I ran PBE calculations in the unnamed plane-wave code for 10 crystals that contain iron. The table gives their density and volume per atom. Mean atomic mass needs no calculation here. The formula alone gives it.

```
crystal                    mean atomic mass (u)  density (g/cm³)  volume per atom (Å³)
Na3FeSb (Pm-3m)                            49.3              2.0                 40.65
FePTe3 (cubic perovskite)                  93.9              5.5                 28.47
NbFe3Sn (Pm-3m)                            75.8              6.2                 20.23
AlFe4 (Pm-3m)                              50.1              5.3                 15.71
YbFe3 (Cu3Au type)                         85.1              9.4                 15.00
FePt2 (P-62m)                             148.7             16.8                 14.71
FeNi2 (fluorite)                           57.7              7.3                 13.22
SrFeO4 (P6/mmm)                            34.6              5.1                 11.30
FeCo2 (P-6m2)                              57.9              8.6                 11.18
Fe2O3 (corundum)                           31.9              6.1                  8.76
```

The density ranges from 2.0 g/cm³ for Na3FeSb to 16.8 g/cm³ for FePt2. Crystals with a higher density mostly have a higher mean atomic mass as well. It is a tendency, not a strict rule. FeNi2 is one case that doesn't fit. Its density of 7.3 g/cm³ is higher than the 5.5 g/cm³ of FePTe3. Its mean atomic mass of 57.7 u is lower than the 93.9 u of FePTe3. FePTe3 has the heavier atoms, yet it is the less dense of the two. Its atoms take up more room. The volume per atom is 28.47 Å³ for FePTe3 and 13.22 Å³ for FeNi2. Density is mean atomic mass over volume per atom, so the larger volume decides it. Likewise, Fe2O3 and Na3FeSb do not follow it. For density, Fe2O3 comes out at 6.1 g/cm³ and Na3FeSb at 2.0 g/cm³, so Fe2O3 has the higher density. For mean atomic mass, Fe2O3 gives 31.9 u and Na3FeSb gives 49.3 u, so the mean atomic mass of Fe2O3 is lower. The atoms of Na3FeSb are heavier than those of Fe2O3. Even so, Na3FeSb is less dense. Each atom in Na3FeSb has 40.65 Å³ of space, against 8.76 Å³ in Fe2O3. Since density is mean atomic mass divided by volume per atom, the extra room outweighs the extra mass.